**Crystals of four elements: formation energy and minimum direct gap**

This table holds 6 crystals of four elements. For each one it gives the formation energy and minimum direct gap, as calculated with PBE in Quantum ESPRESSO.

| crystal | structure | formation energy (eV/atom) | minimum direct gap (eV) |
|---|---|---|---|
| MgCdB4C4 | P2/m | 0.039 | 1.07 |
| AlCo4CuSe8 | F-43m | -0.367 | 0.43 |
| LaScTa2S8 | Cm | -1.258 | 0.99 |
| Ga2InBiO6 | R3 | -1.513 | 2.50 |
| MgMoPb2O6 | I4/m | -1.805 | 2.02 |
| LiMgAlF6 | P-31c | -3.462 | 7.63 |

The formation energy ranges from -3.462 eV/atom for LiMgAlF6 to 0.039 eV/atom for MgCdB4C4. As a rule, the formation energy is lower where the minimum direct gap is larger. The rule does not always hold. Compare MgCdB4C4 and AlCo4CuSe8: minimum direct gap 1.07 eV and 0.43 eV, formation energy 0.039 eV/atom and -0.367 eV/atom. Here the crystal with the larger minimum direct gap has the higher formation energy, against the trend.